## Band gap, ionisation energy and electron affinity of sheets that contain hafnium

We begin with a table of 12 sheets that contain hafnium and their band gap, ionisation energy and electron affinity. The values come from calculations with HSE06, carried out in VASP 6.6.1. The crystal structures were relaxed beforehand with PBE+D3(BJ), a different method from the one used for these values.

| crystal | form | band gap (eV) | ionisation energy (eV) | electron affinity (eV) |
|---|---|---|---|---|
| LiHf2CuSe5 | 2 layers | 1.1 | 5.17 | 4.08 |
| ZrHfSe4 | 4 layers | 0.9 | 5.93 | 5.04 |
| HfSe2 | 3 layers | 1.0 | 5.93 | 4.89 |
| ZrHf3Se8 | 2 layers | 1.0 | 5.95 | 4.91 |
| HfSeS | single layer | 1.5 | 6.22 | 4.77 |
| ZrHf3Se4S4 | 2 layers | 1.3 | 6.28 | 5.01 |
| Hf2SeS3 | 2 layers | 1.5 | 6.47 | 4.94 |
| HfTiS4 | 3 layers | 1.0 | 6.48 | 5.49 |
| Hf3TiS8 | 2 layers | 1.4 | 6.72 | 5.28 |
| Hf3SeS5 | single layer | 1.9 | 6.73 | 4.86 |
| HfS2 | 4 layers | 1.9 | 6.86 | 4.98 |
| ZrHfS4 | 2 layers | 1.8 | 6.90 | 5.07 |

There is a tendency in the table for the band gap to be larger where the ionisation energy is higher. The tendency is not without exceptions. Compare HfTiS4 with HfSeS: the ionisation energy of HfTiS4, 6.48 eV, is higher than the 6.22 eV of HfSeS, and yet the band gap of HfTiS4, 1.0 eV, is smaller than that of HfSeS, 1.5 eV. On average, the band gap is 1.5 eV for the 8 crystals that contain sulfur and 1.0 eV for the rest. A similar ionisation energy does not mean a similar band gap. Hf3TiS8 (6.72 eV) and Hf3SeS5 (6.73 eV) show this, with band gaps of 1.4 eV and 1.9 eV.